### Crystals of two elements: net spin moments per atom

Calculations with LDA, run in the unnamed plane-wave code, supplied the net spin moments per atom of the 10 crystals of two elements collected in the table below. The crystal structures used here had previously been brought to equilibrium with PBEsol. One column stands apart: the mean atomic mass is read off the formula, not obtained from the calculations.

| crystal | mean atomic mass (u) | net moment per atom (μB) |
|---|---|---|
| NiPd (P4/mmm) | 82.56 | 0.534 |
| NiPd (Imma) | 82.56 | 0.534 |
| NiPd (Fd-3m) | 82.56 | 0.519 |
| CrSb (NiAs type) | 86.88 | 1.260 |
| CrAs (NiAs type) | 63.46 | 1.057 |
| FePb (P2_13) | 131.52 | 1.036 |
| FeGe (P2_13) | 64.24 | 0.482 |
| NiPd (R-3m) | 82.56 | 0.530 |
| FeSn (P2_13) | 87.28 | 0.582 |
| TaCo2 (cubic Laves) | 99.61 | 0.143 |

Of all the crystals listed, CrSb has the largest net spin moment per atom, namely 1.260 μB, and TaCo2 the smallest, namely 0.143 μB. The mean atomic mass and the net spin moment per atom show no clear connection in this table. Replacing a single element with the next one down its group of the periodic table raises the net spin moment per atom at every step: FeGe 0.482 μB, FeSn 0.582 μB, FePb 1.036 μB.